## Change in volume per atom, substitution energy and distance to the site's neighbours of gallium-doped crystals that contain oxygen: calculated values

The table lists the calculated change in volume per atom, substitution energy and distance to the site's neighbours of 15 gallium-doped crystals that contain oxygen, obtained at the PBE level with VASP.

```
crystal    crystal structure                                                             defect  change in volume (%)  substitution energy (eV)  mean distance to neighbours (Å)
ZnSnO3                   R3c                                         Ga-doped, cell of 40 atoms                  0.95                    −0.354                           1.9656
ScAlIn2O6                 R3                                         Ga-doped, cell of 40 atoms                  0.98                     2.887                           2.0330
ZnO                rock salt                                         Ga-doped, cell of 32 atoms                  1.22                     0.166                           2.0662
GeSn3O8                 Cmmm                                         Ga-doped, cell of 24 atoms                 −1.64                     1.271                           2.0248
MgSn2O3               P2_1/m                                         Ga-doped, cell of 24 atoms                 −1.75                     2.850                           2.0663
Zn2SiSnO6                 R3                                         Ga-doped, cell of 40 atoms                  1.11                     0.656                           2.0852
NiO                     R-3m                                         Ga-doped, cell of 28 atoms                  1.31                    −1.182                           2.0379
TiZn2O4               P4_122                                         Ga-doped, cell of 28 atoms                 −0.34                     0.203                           1.9084
MgZnO2                  P3m1                                         Ga-doped, cell of 32 atoms                  0.84                     0.083                           1.9201
CdSO4                 Pmn2_1                                         Ga-doped, cell of 24 atoms                 −0.76                     1.177                           2.2880
MgZn4CdO6               P3m1                                         Ga-doped, cell of 36 atoms                  0.33                    −0.613                           1.9152
CaPtB2O6                 R-3                                         Ga-doped, cell of 40 atoms                 −0.72                    −2.512                           2.0225
SiO2                   I-42d  Ga-doped, +1% biaxial strain in the (001) plane, cell of 24 atoms                  3.24                     5.767                           1.8270
Sr2TiSnO6               I4/m                                         Ga-doped, cell of 40 atoms                 −1.07                     1.196                           2.0302
Mg2ZnO3                 Immm                                         Ga-doped, cell of 30 atoms                  1.75                     1.307                           2.1360
```

Among these crystals, Ga-doped SiO2 had the largest change in volume per atom, at 3.24 %, and Ga-doped MgSn2O3 the smallest, at −1.75 %. Knowing the change in volume per atom of a crystal here said little about its distance to the site's neighbours. The mean change in volume per atom was −0.48 % for the 5 crystals that contain tin and 0.79 % for the remainder. All defects were treated as neutral. Their energies assumed that atoms were exchanged with the pure elements.